Overview of density and density of states near the Fermi level in crystals of space group R-3m that contain oxygen

The values below are density and density of states near the Fermi level of 15 crystals of space group R-3m that contain oxygen, computed with PBEsol as implemented in Quantum ESPRESSO.

```json
[
  {"crystal": "Hf5CO4", "density (g/cm³)": 13.806, "DOS within 0.2 eV of the Fermi level (states/eV per atom)": 0.37},
  {"crystal": "Hf2CO", "density (g/cm³)": 13.381, "DOS within 0.2 eV of the Fermi level (states/eV per atom)": 0.26},
  {"crystal": "InWO2", "density (g/cm³)": 10.464, "DOS within 0.2 eV of the Fermi level (states/eV per atom)": 0.39},
  {"crystal": "GaAuO2", "density (g/cm³)": 10.353, "DOS within 0.2 eV of the Fermi level (states/eV per atom)": 0.08},
  {"crystal": "AgAuO2", "density (g/cm³)": 9.312, "DOS within 0.2 eV of the Fermi level (states/eV per atom)": 0.45},
  {"crystal": "TlAgO2", "density (g/cm³)": 8.847, "DOS within 0.2 eV of the Fermi level (states/eV per atom)": 0.25},
  {"crystal": "CoPdO2", "density (g/cm³)": 8.101, "DOS within 0.2 eV of the Fermi level (states/eV per atom)": 0.17},
  {"crystal": "CrAgO2", "density (g/cm³)": 6.784, "DOS within 0.2 eV of the Fermi level (states/eV per atom)": 0.59},
  {"crystal": "LiMoO2", "density (g/cm³)": 6.374, "DOS within 0.2 eV of the Fermi level (states/eV per atom)": 0.25},
  {"crystal": "VGaO2", "density (g/cm³)": 5.895, "DOS within 0.2 eV of the Fermi level (states/eV per atom)": 0.63},
  {"crystal": "TiNbO4", "density (g/cm³)": 5.867, "DOS within 0.2 eV of the Fermi level (states/eV per atom)": 0.62},
  {"crystal": "MgCoO2", "density (g/cm³)": 5.221, "DOS within 0.2 eV of the Fermi level (states/eV per atom)": 0.65},
  {"crystal": "LiNiO2", "density (g/cm³)": 4.916, "DOS within 0.2 eV of the Fermi level (states/eV per atom)": 0.60},
  {"crystal": "NaVO2", "density (g/cm³)": 4.301, "DOS within 0.2 eV of the Fermi level (states/eV per atom)": 0.77},
  {"crystal": "NaTiO2", "density (g/cm³)": 4.104, "DOS within 0.2 eV of the Fermi level (states/eV per atom)": 0.63}
]
```

The density of states near the Fermi level generally runs against the density: a higher density mostly comes with a lower density of states near the Fermi level. Against this tendency, Hf5CO4 combines a higher density than CoPdO2 (13.806 g/cm³ against 8.101 g/cm³) with a density of states near the Fermi level that is higher (0.37 states/eV per atom against 0.17 states/eV per atom). Another counterexample is found in AgAuO2 and LiMoO2. With 9.312 g/cm³, AgAuO2 has a higher density than LiMoO2 with 6.374 g/cm³, while its density of states near the Fermi level (0.45 states/eV per atom) is higher than that of LiMoO2 (0.25 states/eV per atom). The highest density of states near the Fermi level in the table belongs to NaVO2 (0.77 states/eV per atom), the lowest to GaAuO2 (0.08 states/eV per atom). In density, InWO2 and GaAuO2 are close, at 10.464 g/cm³ and 10.353 g/cm³, yet in density of states near the Fermi level they are well apart, at 0.39 states/eV per atom and 0.08 states/eV per atom.